For 7 crystals of space group P2/m that contain sulfur, the table reports the density of states near the Fermi level, lattice parameter b and mean nearest-neighbour distance. These are calculated values: CP2K 2026.2 was used with PBE throughout.

```
crystal	DOS within 0.2 eV of the Fermi level (states/eV per atom)	b (Å)	mean nearest-neighbour distance (Å)
Cd4Te2SeS	0.3	4.139	2.89
ReMoC2S2	0.4	3.068	2.15
CrMoC2S2	0.5	3.052	2.06
NiAgSe2S2	0.6	3.820	2.34
NiCuSe2S2	0.6	3.725	2.31
LiNiSe2S2	0.6	3.721	2.30
Nb2S5	0.6	4.762	2.39
```

There is a tendency, with some exceptions, for the lattice parameter b to be larger in crystals where the mean nearest-neighbour distance is larger. Not every pair follows the trend. Cd4Te2SeS, whose mean nearest-neighbour distance is larger than that of Nb2S5 (2.89 Å versus 2.39 Å), has a lattice parameter b of 4.139 Å, which is smaller than the 4.762 Å found for Nb2S5. The lattice parameter b ranges from 3.052 Å for CrMoC2S2 to 4.762 Å for Nb2S5.